For 7 crystals of space group Pm, the formation energy, minimum optical phonon frequency and mean nearest-neighbour distance were calculated with MACE-MPA-0 using MACE, and the results are given in the table.

```
crystal     formation energy (eV/atom)  min. optical phonon at Γ (cm⁻¹)  mean nearest-neighbour distance (Å)
HfTa3Si4                       -0.5345                             79.5                                 2.51
PtRu3Si3Ge                     -0.5588                             85.2                                 2.45
Ti2NiWSi4                      -0.4639                            102.5                                 2.41
ZrNi2PtSi4                     -0.4974                             83.2                                 2.37
TiSnPb2O6                      -1.9971                            -41.2                                 2.06
Zr2HfSiO8                      -3.2538                           -255.5                                 1.97
ZrSi5N8                        -1.0495                             40.1                                 1.76
```

The highest minimum optical phonon frequency in the table is found for Ti2NiWSi4 (102.5 cm⁻¹), and the lowest minimum optical phonon frequency for Zr2HfSiO8 (-255.5 cm⁻¹). A broad positive relation between formation energy and minimum optical phonon frequency is seen: the crystals with a higher formation energy mostly show a higher minimum optical phonon frequency. An exception to this tendency is provided by HfTa3Si4 and PtRu3Si3Ge: HfTa3Si4 has the higher formation energy of the two (-0.5345 eV/atom against -0.5588 eV/atom), yet its minimum optical phonon frequency (79.5 cm⁻¹) is lower than that of PtRu3Si3Ge (85.2 cm⁻¹). By convention, imaginary phonon frequencies are reported here with a negative sign. Any such value means that the structure is not stable in this form.